**Density and volume per atom of crystals that contain mercury**

The table below gives the density and volume per atom of 9 crystals that contain mercury, calculated with PET-OMat-S in UPET.

```
crystal               density (g/cm³)  volume per atom (Å³)
MgHg3Te2Se2 (P3m1)               6.52                33.079
Hg4SeS3 (Pm)                     7.26                27.939
Mg2ZnCd4HgTe8 (Imm2)             5.28                35.056
Hg5PbS6 (P3m1)                   6.84                28.355
HgPb2Se3 (Immm)                  8.36                28.190
TiHg (P4/nmm)                   10.78                19.130
Zn3CdHg2S6 (P1)                  5.38                23.209
ZnHgSeS (P4/mmm)                 7.54                20.760
HgPbTe2 (R3m)                    6.46                42.592
```

There is a general tendency for the density to be lower where the volume per atom is larger, although the pattern is not strict. One departure from the trend involves Hg5PbS6 and Zn3CdHg2S6. The volume per atom is 28.355 Å³ for Hg5PbS6 and 23.209 Å³ for Zn3CdHg2S6, whereas the density is 6.84 g/cm³ and 5.38 g/cm³ respectively, so the density of Hg5PbS6 is higher despite its larger volume per atom. Despite occupying more volume per atom, Hg5PbS6 is denser than Zn3CdHg2S6, since its average atomic mass of 117 u exceeds the 75 u of Zn3CdHg2S6 by enough to outweigh the difference in volume. Among the crystals that contain zinc, 3 in all, the mean density comes to 6.07 g/cm³, whereas the other entries give a mean of 7.70 g/cm³. Of the crystals listed, TiHg has the highest density, at 10.78 g/cm³, and Mg2ZnCd4HgTe8 the lowest density, at 5.28 g/cm³.